Calculated change in volume per atom and distance to the site's neighbours for point defects in crystals that contain mercury

Here you will find calculated values of the change in volume per atom and distance to the site's neighbours for 14 point defects in crystals that contain mercury. The calculations were done with PET-MAD-S 1.6 in UPET.

```
crystal       crystal structure                                              defect  change in volume (%)  mean distance to neighbours (Å)
Ag2HgSiSe2S2                 C2                           O-doped, cell of 32 atoms                 -2.26                            1.588
Ga2HgS4                     I-4       10% Si, +1% biaxial strain in the (001) plane                 -0.33                            2.154
ZnHgSeS                    Pmm2                          Cu-doped, cell of 32 atoms                 -2.41                            2.368
Zn4HgS5                     R3m                                            6.67% Cl                  1.16                            2.596
Cd5HgSe4S2                 P3m1                                              20% In                  2.09                            2.623
CuAgHgSnS4                  I-4                          Bi-doped, cell of 32 atoms                  1.58                            2.659
ZnHgTeSe                    R3m                                              25% Au                 -2.39                            2.667
InHg                       R-3m  6.25% Si, +2.4% biaxial strain in the (0001) plane                 -1.33                            2.867
Mg2Hg2SeS3                 Fmm2                          Br-doped, cell of 32 atoms                  1.65                            2.876
Cu2HgSnTe4                I-42m                          Na-doped, cell of 32 atoms                  0.45                            2.936
CdHgTeSe                   P3m1                                            11.1% Cl                  0.98                            2.996
HgTe                zinc blende                          Cl-doped, cell of 32 atoms                 -0.01                            3.049
CaHgGeSb2                 P-6m2                          Sc-doped, cell of 30 atoms                 -1.49                            3.495
LaHg                     P4/mmm       25% Cd, +3% biaxial strain in the (001) plane                  0.52                            3.613
```

The change in volume per atom ranges from -2.41 % for Cu-doped ZnHgSeS to 2.09 % for Cd5HgSe4S2 with 20% In. In this table, the distance to the site's neighbours and the change in volume per atom show no clear relation to each other. Although InHg with 6.25% Si and Br-doped Mg2Hg2SeS3 are almost equal in distance to the site's neighbours (2.867 Å against 2.876 Å), the change in volume per atom of InHg with 6.25% Si is -1.33 % and that of Br-doped Mg2Hg2SeS3 is 1.65 %.